The 11 point defects in crystals that contain tellurium in the table come with their density of states near the Fermi level and distance to the site's neighbours. These are r2SCAN+D3(BJ) results from VASP 6.6.1.

| crystal | crystal structure | defect | DOS within 0.4 eV of the Fermi level (states/eV per atom) | mean distance to neighbours (Å) |
|---|---|---|---|---|
| Hf3Te2 | I4/mmm | Se-doped, cell of 25 atoms | 0.490 | 2.7510 |
| As2TeC2 | P-3m1 | I-doped, cell of 35 atoms | 0.234 | 2.4126 |
| HfTe2 | CdI2 type | 11.1% Lu | 0.161 | 2.9654 |
| Pt3Te2Se2S2 | P3m1 | N-doped, cell of 36 atoms | 0.241 | 2.2180 |
| ZrTiTeSe3 | Pm | Sn-doped, cell of 24 atoms | 0.246 | 2.7592 |
| W3MoTe4Se4 | Pm | 25% Br | 0.247 | 2.6093 |
| CuTe | Pmmn | 12.5% Bi | 0.385 | 2.7756 |
| PtTe | R-3m | Sb-doped, cell of 28 atoms | 0.430 | 2.6004 |
| Sb2Te2S | C2/m | 8.33% Bi | 0.111 | 2.9949 |
| TiSnTe2S2 | P3m1 | Bi-doped, cell of 24 atoms | 0.352 | 2.7280 |
| Zr2Hf3Te5S5 | P3m1 | 16.7% Sc | 0.166 | 2.5524 |

Knowing the distance to the site's neighbours tells little about the density of states near the Fermi level here. The highest density of states near the Fermi level in the table belongs to Se-doped Hf3Te2, at 0.490 states/eV per atom. The lowest belongs to Sb2Te2S with 8.33% Bi, at 0.111 states/eV per atom.